Calculations with PBE in VASP give the mean nearest-neighbour distances of the 16 crystals of three elements listed in the table below. Unlike the other columns, the mean atomic mass is not calculated but follows from the formula alone.

```
crystal          structure  mean nearest-neighbour distance (Å)  mean atomic mass (u)
NaLi3H4              Pm-3m                                 2.14                   6.0
Mg3SnO4              Pm-3m                                 2.29                  32.0
Li3BiO4             Pmn2_1                                 1.99                  36.7
SbHF2               P4/mmm                                 2.13                  40.2
MgRh2O4             spinel                                 2.04                  42.0
Al3CuAg                R3m                                 2.71                  50.5
Ni2BrN                P3m1                                 1.99                  52.8
Al3Sb2N              I-4m2                                 2.35                  56.4
La3YO6                P3m1                                 2.38                  60.2
SrInN             P4_2/mmc                                 2.39                  72.1
SnPbO3    cubic perovskite                                 2.23                  74.8
SrCuSb            P6_3/mmc                                 2.90                  91.0
In2AgGe2          I4_1/amd                                 2.83                  96.6
BaCd3Se4             Pm-3m                                 3.04                  98.8
GaAgTe2                R3m                                 2.68                 108.2
Hf3TiW8                R3m                                 2.83                 171.2
```

On the whole, the mean atomic mass is higher where the mean nearest-neighbour distance is larger. This is a tendency, not a strict law. The tendency does not hold for Mg3SnO4 and Ni2BrN. Here the crystal with the larger mean nearest-neighbour distance, Mg3SnO4 (2.29 Å against 1.99 Å), has the lower mean atomic mass: 32.0 u against 52.8 u. The comparison of Al3CuAg with SnPbO3 likewise runs against the trend. The mean nearest-neighbour distance of Al3CuAg is larger (2.71 Å versus 2.23 Å), but its mean atomic mass of 50.5 u is lower than the 74.8 u of SnPbO3.